The table below gives the Debye temperature and density of states near the Fermi level of 7 crystals of three elements, as calculated with PBEsol in the unnamed plane-wave code.

| crystal | structure | elastic Debye temperature (K) | DOS within 0.2 eV of the Fermi level (states/eV per atom) |
|---|---|---|---|
| Hf2InN | P6_3/mmc | 365 | 0.35 |
| AlInBi2 | Amm2 | 188 | 0.36 |
| TiAl2Pt | P4/mmm | 374 | 0.37 |
| GaRh3Ge2 | P6/mmm | 399 | 0.40 |
| ZrW3C4 | R-3m | 563 | 0.41 |
| ScZnNi | Cmcm | 399 | 0.60 |
| TiVGe | P-62m | 435 | 0.84 |

Crystals with a higher density of states near the Fermi level tend, on the whole, to have a higher Debye temperature as well. Compare AlInBi2 and Hf2InN: the density of states near the Fermi level is higher for AlInBi2 (0.36 states/eV per atom against 0.35 states/eV per atom), whereas the Debye temperature of AlInBi2 is lower (188 K against 365 K). This does not follow the tendency.